### Calculated formation energy, volume per atom, density and density of states near the Fermi level of crystals that contain platinum

Calculations with PBE in SIESTA give the formation energy, volume per atom, density and density of states near the Fermi level of the 17 crystals that contain platinum listed here.

```
crystal,structure,formation energy (eV/atom),volume per atom (Å³),density (g/cm³),DOS within 0.2 eV of the Fermi level (states/eV per atom)
CoNiPtSi6,Imm2,-0.4002,14.28,6.2,0.18
LiMg2Pt,Heusler,-0.6232,16.71,6.2,0.37
Ti2NiPtSi4,Pm,-0.4957,14.99,6.4,0.37
CoNi2PtSi4,Pm,-0.5371,12.99,7.7,0.29
Ni2PdPtSi4,Pm,-0.5271,13.82,8.0,0.34
BaInPt,P-6m2,-0.6659,30.39,8.1,0.75
Al2CuPt,P3m1,-0.2495,14.96,8.7,0.38
PtSi,wurtzite,-0.3527,19.60,9.5,0.33
LaPt,Cmcm,-1.1441,25.38,10.9,0.76
Cu4AgPt,Pm,-0.0249,13.55,11.4,0.30
ZnGaAgPt,F-43m,-0.2134,15.88,11.5,0.34
MnCuPt,P3m1,-0.0463,14.17,12.3,0.74
Co2PtRh,P3m1,0.0541,13.22,13.1,1.13
PtIrSi,half-Heusler,-0.5918,15.29,15.0,0.31
CoPt,WC type,-0.0235,13.68,15.4,1.01
Pt2Ru,Immm,0.0329,14.96,18.2,1.62
Pt2Ir,Immm,0.0931,15.22,21.2,1.74
```

The formation energy ranges from -1.1441 eV/atom for LaPt to 0.0931 eV/atom for Pt2Ir. Crystals with a higher density tend to have a higher formation energy as well. LaPt and CoNiPtSi6 go against this tendency. The density of LaPt is higher (10.9 g/cm³ against 6.2 g/cm³), while its formation energy is lower: -1.1441 eV/atom against -0.4002 eV/atom. The same holds for PtIrSi and Al2CuPt: although PtIrSi has a higher density, 15.0 g/cm³ compared with 8.7 g/cm³, its formation energy (-0.5918 eV/atom) is lower than that of Al2CuPt (-0.2495 eV/atom).